### Crystals that contain titanium and their mean nearest-neighbour distance, Young's modulus and longitudinal speed of sound

The table lists mean nearest-neighbour distance, Young's modulus and longitudinal speed of sound for 20 crystals that contain titanium. All values were calculated with SevenNet-0 in SevenNet.

<table>
<tr><th>crystal</th><th>structure</th><th>mean nearest-neighbour distance (Å)</th><th>Young's modulus (GPa)</th><th>longitudinal speed of sound (km/s)</th></tr>
<tr><td>BaTiO2</td><td>R3m</td><td>2.084</td><td>43.61</td><td>4.3</td></tr>
<tr><td>TiNiSn</td><td>half-Heusler</td><td>2.575</td><td>95.70</td><td>4.9</td></tr>
<tr><td>Ti4Pb2ClO9F</td><td>Cm</td><td>2.022</td><td>91.71</td><td>5.0</td></tr>
<tr><td>Ti6AlSn</td><td>P-3m1</td><td>2.843</td><td>49.49</td><td>5.1</td></tr>
<tr><td>HfTiCO</td><td>R3m</td><td>2.190</td><td>150.41</td><td>5.1</td></tr>
<tr><td>NaTi4BiO8</td><td>R3m</td><td>2.026</td><td>73.99</td><td>5.4</td></tr>
<tr><td>Ti2Al3Cu</td><td>Cm</td><td>2.650</td><td>74.07</td><td>5.8</td></tr>
<tr><td>TiNbCrN3</td><td>P3m1</td><td>2.123</td><td>136.07</td><td>5.9</td></tr>
<tr><td>Hf2TiCN2</td><td>P3m1</td><td>2.214</td><td>304.16</td><td>6.1</td></tr>
<tr><td>Ba2TiRuO6</td><td>Fm-3m</td><td>2.180</td><td>186.54</td><td>6.2</td></tr>
<tr><td>TiTaO4</td><td>P2_1/c</td><td>2.009</td><td>197.50</td><td>6.5</td></tr>
<tr><td>TiCdSO2</td><td>P4/mmm</td><td>2.193</td><td>189.87</td><td>7.0</td></tr>
<tr><td>TiMoC</td><td>I-4m2</td><td>2.078</td><td>250.78</td><td>7.0</td></tr>
<tr><td>HfTi2MoO8</td><td>C2/m</td><td>1.998</td><td>202.10</td><td>7.0</td></tr>
<tr><td>Mg2ZrTiO6</td><td>R3</td><td>2.011</td><td>170.02</td><td>7.5</td></tr>
<tr><td>Ca2TiRuO6</td><td>Fm-3m</td><td>2.108</td><td>179.23</td><td>7.6</td></tr>
<tr><td>TiSiN2O</td><td>Cc</td><td>1.718</td><td>107.50</td><td>7.7</td></tr>
<tr><td>TiGeO3</td><td>cubic perovskite</td><td>2.100</td><td>233.63</td><td>8.2</td></tr>
<tr><td>Ti4CrN5</td><td>Immm</td><td>2.081</td><td>289.07</td><td>8.8</td></tr>
<tr><td>TiSiO4</td><td>I4_1md</td><td>1.800</td><td>330.25</td><td>10.1</td></tr>
</table>

Longitudinal speed of sound ranges from 4.3 km/s for BaTiO2 up to 10.1 km/s for TiSiO4. Crystals with a higher Young's modulus mostly have a higher longitudinal speed of sound as well. Compare Hf2TiCN2 with TiSiN2O. Hf2TiCN2 has the higher Young's modulus, 304.16 GPa against 107.50 GPa, and still its longitudinal speed of sound of 6.1 km/s is lower than the 7.7 km/s of TiSiN2O.